The table lists the maximum gap near the Fermi level and defect formation energy of 8 point defects in crystals that contain sulfur. All values were calculated with PBEsol in GPAW 26.7.0.

| crystal | crystal structure | defect | max. gap near the Fermi level (eV) | defect formation energy (eV) |
|---|---|---|---|---|
| ZrHfS4 | – | S vacancy (next to 2 Hf and 1 Zr), sheet, cell of 35 atoms | 1.3 | 3.12 |
| Cu6Hg3As4S12 | R3 | As vacancy (site 2 of 2), cell of 24 atoms | 0.5 | 1.60 |
| AlGaIn2S6 | R3 | In vacancy (site 2 of 2), cell of 29 atoms | 1.0 | 4.98 |
| AlGaS3 | C2/m | Al-on-S antisite (next to 1 Al and 3 Ga), cell of 30 atoms | 0.5 | 2.90 |
| Mg5ZnS6 | Cmmm | Mg vacancy (site 3 of 3), cell of 23 atoms | 1.9 | 5.10 |
| WMo2S6 | – | Mo-on-W antisite, sheet, cell of 36 atoms | 1.7 | -0.16 |
| Al2SeS | – | Al vacancy (next to 1 Al and 3 S), sheet, cell of 35 atoms | 1.6 | 2.47 |
| CdS | zinc blende | H interstitial, cell of 33 atoms | 1.0 | 1.68 |

The defect formation energy shows no clear trend with the maximum gap near the Fermi level.

The defects are neutral. Their energies are for atoms exchanged with the pure elements.